For each of 13 point defects in crystals that contain molybdenum, the table gives maximum gap near the Fermi level and maximum shift of a host atom. These are r2SCAN+D3(BJ) results obtained with the unnamed code.

| crystal | crystal structure | defect | max. gap near the Fermi level (eV) | max. shift of a host atom (Å) |
|---|---|---|---|---|
| MoSe2 | P6_3/mmc | Se vacancy, cell of 23 atoms | 0.28 | 0.050 |
| W2Mo2Se3S5 | P3m1 | S vacancy (site 4 of 5), cell of 35 atoms | 0.39 | 0.048 |
| W2Mo2TeS7 | P3m1 | Mo vacancy (site 1 of 2), cell of 35 atoms | 0.44 | 0.336 |
| W3MoS8 | P-6m2 | S vacancy (site 2 of 4), cell of 47 atoms | 0.51 | 0.050 |
| Mo2SeS3 | Pm | Mo vacancy (next to 4 S and 2 Se), cell of 35 atoms | 0.55 | 0.148 |
| WMoSe2S2 | P3m1 | S-on-Se antisite (site 3 of 4), cell of 36 atoms | 0.55 | 0.034 |
| W2MoSeS5 | – | W vacancy (next to 5 S and 1 Se), sheet, cell of 26 atoms | 0.64 | 0.251 |
| Mo3TeSeS4 | Cm | Se-on-S antisite (site 2 of 4), cell of 27 atoms | 0.92 | 0.040 |
| WMo3Se8 | P-6m2 | W-on-Mo antisite (site 1 of 2), cell of 48 atoms | 0.99 | 0.006 |
| WMo3S8 | Imm2 | W-on-Mo antisite (site 1 of 2), cell of 24 atoms | 0.99 | 0.007 |
| NbReMoS6 | – | S vacancy (next to 2 Mo and 1 Nb), sheet, cell of 26 atoms | 1.01 | 0.075 |
| WMoS4 | Pm | W-on-Mo antisite, cell of 36 atoms | 1.12 | 0.007 |
| Mo2SBr2 | Cmcm | S interstitial, cell of 31 atoms | 1.22 | 1.536 |

Maximum gap near the Fermi level and maximum shift of a host atom show no clear relation in this table. Maximum gap near the Fermi level ranges from 0.28 eV for the Se vacancy in MoSe2 to 1.22 eV for the S interstitial in Mo2SBr2.